# Computed densities of states near the Fermi level across crystals that contain cobalt

This table gathers calculated values of densities of states near the Fermi level for 7 crystals that contain cobalt. The calculations used optB88-vdW and were run in VASP 6.6.1. All structures had been relaxed with r2SCAN before these calculations. The mean atomic mass is not a calculated result but follows directly from the formula.

```
crystal,structure,DOS within 0.2 eV of the Fermi level (states/eV per atom),mean atomic mass (u)
Al4Co2RhRu,I4/mmm,0.281,53.72
Al2CoNi,P2_1,0.746,42.90
V3Co,Pm-3n,0.826,52.94
TiCo2Ir,P4/mmm,1.102,89.49
TiCoCu,Imma,1.109,56.78
Co7W,Fm-3m,1.118,74.55
TaCoCu,Imma,1.232,101.14
```

- The density of states near the Fermi level ranges from 0.281 states/eV per atom for Al4Co2RhRu to 1.232 states/eV per atom for TaCoCu.
- As a general tendency, the density of states near the Fermi level is higher in crystals whose mean atomic mass is higher.
- An exception appears for Al4Co2RhRu and Al2CoNi, where Al4Co2RhRu has the higher mean atomic mass (53.72 u against 42.90 u) but a lower density of states near the Fermi level (0.281 states/eV per atom against 0.746 states/eV per atom).
- For Al4Co2RhRu and V3Co, the mean atomic mass is almost the same (53.72 u and 52.94 u), while the density of states near the Fermi level differs markedly (0.281 states/eV per atom and 0.826 states/eV per atom).